**Table of change in volume per atom and distance to the site's neighbours: point defects in crystals that contain indium**

Each row gives the calculated change in volume per atom and distance to the site's neighbours of one of 8 point defects in crystals that contain indium (r2SCAN, VASP).

```
crystal     crystal structure                      defect  change in volume (%)  mean distance to neighbours (Å)
Al3InC3                 P-6m2                    16.7% Sn                 4.194                             2.16
InN               zinc blende  Cd-doped, cell of 32 atoms                 0.317                             2.25
Y2Sc2In3N7               Imm2                     14.3% C                 1.617                             2.37
Ga5InAs6                   Cm                      20% Fe                -0.832                             2.42
Al2InAsP2                P3m1                      25% Cd                -0.641                             2.57
In3AsPN                  P3m1                    16.7% Sn                 1.681                             2.61
InAgSe2                  R-3m                    14.3% Zn                -1.801                             2.70
AlIn2Sb3                 P3m1                      25% Ge                -1.705                             2.70
```

The change in volume per atom is largest for Al3InC3 with 16.7% Sn, at 4.194 %, and smallest for InAgSe2 with 14.3% Zn, at -1.801 %. Where the distance to the site's neighbours is larger, the change in volume per atom tends to be smaller. Compare In3AsPN with 16.7% Sn and Cd-doped InN: the distance to the site's neighbours is 2.61 Å against 2.25 Å, so larger for In3AsPN with 16.7% Sn, but the change in volume per atom of In3AsPN with 16.7% Sn, 1.681 %, is larger than the 0.317 % of Cd-doped InN.